# Results for crystals that contain platinum: formation energy and mean nearest-neighbour distance

We calculated formation energy and mean nearest-neighbour distance for 12 crystals that contain platinum with LAK in VASP 6.6.1, and the results are collected in the table below. Keep in mind that the mean atomic mass is taken from the formula rather than calculated.

```
crystal                formation energy (eV/atom)  mean nearest-neighbour distance (Å)  mean atomic mass (u)
Ni3PtSi8 (Pm-3m)                           −0.200                               2.3712                  49.7
PdPtIr2Si4 (Pm)                            −0.640                               2.4119                  99.8
TiPtSi2 (Pmn2_1)                           −0.547                               2.5246                  74.8
TiPtSi (half-Heusler)                      −1.010                               2.5564                  90.3
Ni3PtGe4 (P4/mmm)                           0.121                               2.6084                  82.7
Al8Pt7Ru (Pm-3m)                           −0.944                               2.6523                 105.2
Cu5Pt3 (R-3m)                              −0.188                               2.6657                 112.9
PtSb (P6_3/mmc)                            −0.315                               2.6658                 158.4
CsPt2Te3 (R-3m)                            −0.780                               2.8340                 151.0
Pt7Sn (Fm-3m)                              −0.170                               2.8598                 185.5
InPt3 (Cu3Au type)                         −0.437                               2.8857                 175.0
CsRbPtI6 (F-43m)                           −1.146                               3.0310                 130.5
```

The mean nearest-neighbour distance is largest for CsRbPtI6, at 3.0310 Å, and smallest for Ni3PtSi8, at 2.3712 Å. Sorting by mean nearest-neighbour distance mostly sorts by mean atomic mass as well: crystals with a larger mean nearest-neighbour distance generally show a higher mean atomic mass. The trend breaks for Ni3PtGe4 and PdPtIr2Si4. With 2.6084 Å against 2.4119 Å, the mean nearest-neighbour distance of Ni3PtGe4 is larger, while its mean atomic mass of 82.7 u is lower than the 99.8 u of PdPtIr2Si4. CsRbPtI6 and PtSb do not follow the trend either. The mean nearest-neighbour distance of CsRbPtI6 is larger (3.0310 Å versus 2.6658 Å), while its mean atomic mass is lower (130.5 u versus 158.4 u for PtSb).